Here we have 9 crystals of space group Cmmm, and the table gives their volume per atom, density and formation energy as we calculate them with LDA in VASP. We don't compute the mean atomic mass. It follows directly from the chemical formula.

```
crystal    volume per atom (Å³)  density (g/cm³)  mean atomic mass (u)  formation energy (eV/atom)
AlMoO4                      9.6              5.4                 31.15                       -2.81
HfTiO4                     11.1              7.2                 48.39                       -3.66
Sb4TeSO4                   16.7              7.1                 71.07                       -1.09
ZnCdF4                     12.8              5.5                 42.30                       -2.39
ZnAg3                      15.4             10.5                 97.25                       -0.03
Re3MoO12                   13.2              6.6                 52.91                       -2.03
InMoO4                     11.7              6.5                 45.79                       -2.10
GaMoO4                     10.2              6.2                 38.28                       -2.28
LiLa4AuO8                  13.2              8.0                 63.40                       -2.98
```

Sb4TeSO4 has the largest volume per atom in the table, 16.7 Å³, and AlMoO4 has the smallest, 9.6 Å³. When the volume per atom goes up, the mean atomic mass mostly goes up with it. Compare ZnCdF4 with HfTiO4. With 12.8 Å³ against 11.1 Å³, ZnCdF4 has the larger volume per atom, yet its mean atomic mass of 42.30 u comes out lower than the 48.39 u we find for HfTiO4.

Compared with measurement, LDA usually gives slightly smaller volumes and therefore slightly higher densities.